### Results for films that contain oxygen: ionisation energy, electron affinity and band gap

The following table holds the ionisation energy, electron affinity and band gap of 9 films that contain oxygen. Each value was obtained from a PBE calculation in VASP 6.6.1. The structures used here come from an earlier relaxation with PBEsol.

```
crystal         crystal structure    film  ionisation energy (eV)  electron affinity (eV)  band gap (eV)
Al2Ge2O7(001)                C2/c   9.1 Å                    7.95                   4.472            3.5
Mg2As2O7(110)                C2/m   5.1 Å                    7.65                   4.243            3.4
TiO2(001)                  P2_1/c   9.9 Å                    7.65                   4.874            2.8
HfO2(100)                  Pca2_1   5.2 Å                    7.37                   3.200            4.2
GeO2(101)                  rutile   7.3 Å                    7.34                   5.521            1.8
ZrO2(101)                P4_2/nmc   5.9 Å                    6.60                   2.945            3.7
AlHO2(010)                   Pnma   7.1 Å                    6.51                   2.588            3.9
Sr2ZrTiO6(100)               I4/m  11.2 Å                    6.11                   3.120            3.0
Nb2O5(010)                   Pmmn  19.3 Å                    5.78                   4.513            1.3
```

As a rule, a larger band gap goes with a smaller electron affinity, though the rule need not hold for every pair. The tendency does not hold for Al2Ge2O7(001) and Sr2ZrTiO6(100). Although the band gap is larger for Al2Ge2O7(001), at 3.5 eV compared with 3.0 eV, its electron affinity of 4.472 eV is larger than the 3.120 eV of Sr2ZrTiO6(100). At 4.2 eV, the band gap of HfO2(100) is the largest in the table. At the other end stands Nb2O5(010), with 1.3 eV.